## Computed volume per atom, maximum zone-centre phonon frequency without LO shift and minimum optical phonon frequency for a set of crystals of space group Cmmm

The following table gives calculated values for the volume per atom, maximum zone-centre phonon frequency without LO shift and minimum optical phonon frequency of 12 crystals of space group Cmmm. The calculations were carried out in SevenNet 0.13.0 with SevenNet-0.

```
crystal     volume per atom (Å³)  max. phonon at Γ, no LO shift (cm⁻¹)  min. optical phonon at Γ (cm⁻¹)
GeSn3O8                   11.848                                   728                           115.43
TiTa                      17.723                                   132                            56.97
YRu2ReSi2                 16.424                                   357                            51.63
Nb3VO8                    12.150                                   630                            12.32
AgMo3                     16.189                                   150                           −26.87
La4TeSO4                  21.330                                   483                           −34.22
ZrHfN                     16.008                                   477                           −38.05
Na2AgF4                   16.258                                   391                           −96.41
HfSn2Pb3O9                14.177                                   770                          −133.19
ZrRu2Pb3O9                13.571                                   725                          −143.31
BaTi3Pb2O9                12.720                                   716                          −194.02
Ba3Ti2SnO9                13.643                                   678                          −276.79
```

There is a general tendency for the maximum zone-centre phonon frequency without LO shift to be lower where the volume per atom is larger. The trend does not hold for La4TeSO4 and AgMo3. Although the volume per atom of La4TeSO4 is larger (21.330 Å³ compared with 16.189 Å³), its maximum zone-centre phonon frequency without LO shift of 483 cm⁻¹ is higher than the 150 cm⁻¹ of AgMo3.

Among these crystals, the volume per atom is largest for La4TeSO4 and smallest for GeSn3O8, with values of 21.330 Å³ and 11.848 Å³ respectively. Compare AgMo3 with ZrHfN. With a volume per atom of 16.189 Å³ and 16.008 Å³ respectively, they are very close in this respect, whereas the maximum zone-centre phonon frequency without LO shift is 150 cm⁻¹ for AgMo3 and 477 cm⁻¹ for ZrHfN. It is useful to divide the table into two groups. For the 3 crystals that contain tin, the mean volume per atom is 13.223 Å³. For the other crystals it is 15.819 Å³. In the table of phonon frequencies, a negative value should be read as an imaginary frequency. Such a frequency indicates that the structure is not stable in this form.